Table below has 13 crystals that contain zinc. Columns: Poisson's ratio, basal-plane lattice thermal conductivity at 300 K and elastic constant C13. All values calculated with PET-OMat-S+D3(BJ) in UPET. These calculations do not show whether all of these crystals can be made. Some exist only on paper.

```
crystal	Poisson's ratio	basal-plane lattice thermal conductivity at 300 K (W/(m K))	C13 (GPa)
Zn2HgS3 (R3m)	0.3302	3	46.7
Zn2BeS3 (P3m1)	0.2951	23	47.3
Zn3TeS2 (P3m1)	0.3090	9	37.7
CsZnSb (P-6m2)	0.2135	2	6.3
Zn2TeSe (I-42d)	0.3096	10	45.4
MgZn2Te2Se (I-4m2)	0.3287	8	39.5
ZnO (wurtzite)	0.3553	43	100.3
Zn3CdO4 (P-4m2)	0.3889	18	115.0
CsZnAs (P-6m2)	0.2494	4	9.7
ZnSiN2 (R-3m)	0.3373	16	132.8
CsZnP (P-6m2)	0.2587	5	8.6
Zn3CdSeS3 (R3m)	0.3262	11	41.8
ZnAgPS4 (I-4)	0.3409	2	37.1
```

Poisson's ratio runs from 0.2135 for CsZnSb up to 0.3889 for Zn3CdO4. Sorting by Poisson's ratio roughly sorts by elastic constant C13 too. A higher Poisson's ratio mostly goes with a higher elastic constant C13. ZnAgPS4 is an exception with respect to Zn2BeS3. Its Poisson's ratio is higher (0.3409 against 0.2951), but its elastic constant C13 is lower (37.1 GPa against 47.3 GPa).